What follows is a table of 10 films with (0001) faces together with their mean nearest-neighbour distance and surface energy, each value calculated with PET-OMAD-S in UPET.

```
crystal        crystal structure    film  mean nearest-neighbour distance (Å)  surface energy (J/m²)
Sb(0001)                    R-3m  18.4 Å                                2.914                    0.3
Zr3C2(0001)                 R-3c  10.7 Å                                2.251                    0.6
ZrCu2P2(0001)              P-3m1  18.2 Å                                2.330                    0.8
Sc(0001)                     hcp  12.7 Å                                3.101                    1.2
In3Ni2(0001)               P-3m1  16.1 Å                                2.613                    1.2
Cu(0001)                P6_3/mmc  10.4 Å                                2.512                    1.6
MoSi2(0001)               P6_222  11.0 Å                                2.501                    1.9
GaRu3(0001)             P6_3/mmc   8.6 Å                                2.605                    2.0
NbSi2(0001)               P6_222   6.6 Å                                2.546                    2.1
VSi2(0001)                P6_222   8.4 Å                                2.451                    2.2
```

The mean nearest-neighbour distance gives little indication of the surface energy here, since the two do not follow each other in any clear way.